These are calculated values, not measured ones: Fermi velocity and volume per atom for 8 crystals that contain cadmium, computed with PBEsol using CP2K 2026.2.

```json
[
  {"crystal": "CdAgO2", "structure": "R-3m", "mean Fermi velocity (×10⁵ m/s)": 3.63, "volume per atom (Å³)": 12.8},
  {"crystal": "LaCdGe", "structure": "P-6m2", "mean Fermi velocity (×10⁵ m/s)": 4.21, "volume per atom (Å³)": 25.5},
  {"crystal": "ZnCdSe2", "structure": "R-3m", "mean Fermi velocity (×10⁵ m/s)": 4.38, "volume per atom (Å³)": 20.5},
  {"crystal": "ZrCd2", "structure": "I4/mmm", "mean Fermi velocity (×10⁵ m/s)": 5.75, "volume per atom (Å³)": 20.6},
  {"crystal": "Ti2Cd", "structure": "I4/mmm", "mean Fermi velocity (×10⁵ m/s)": 2.95, "volume per atom (Å³)": 17.7},
  {"crystal": "Li2TlCd", "structure": "F-43m", "mean Fermi velocity (×10⁵ m/s)": 10.97, "volume per atom (Å³)": 19.3},
  {"crystal": "NaCdO2", "structure": "R-3m", "mean Fermi velocity (×10⁵ m/s)": 1.18, "volume per atom (Å³)": 13.0},
  {"crystal": "LiCdO2", "structure": "R-3m", "mean Fermi velocity (×10⁵ m/s)": 2.00, "volume per atom (Å³)": 11.0}
]
```

There is a tendency for the volume per atom to be larger where the Fermi velocity is higher. An exception to this is Li2TlCd compared with LaCdGe. Its Fermi velocity is higher (10.97 ×10⁵ m/s against 4.21 ×10⁵ m/s), and still its volume per atom (19.3 Å³) is smaller than that of LaCdGe (25.5 Å³). The 3 crystals that contain oxygen have a mean Fermi velocity of 2.27 ×10⁵ m/s, against 5.65 ×10⁵ m/s for the rest. The Fermi velocity ranges from 1.18 ×10⁵ m/s for NaCdO2 up to 10.97 ×10⁵ m/s for Li2TlCd.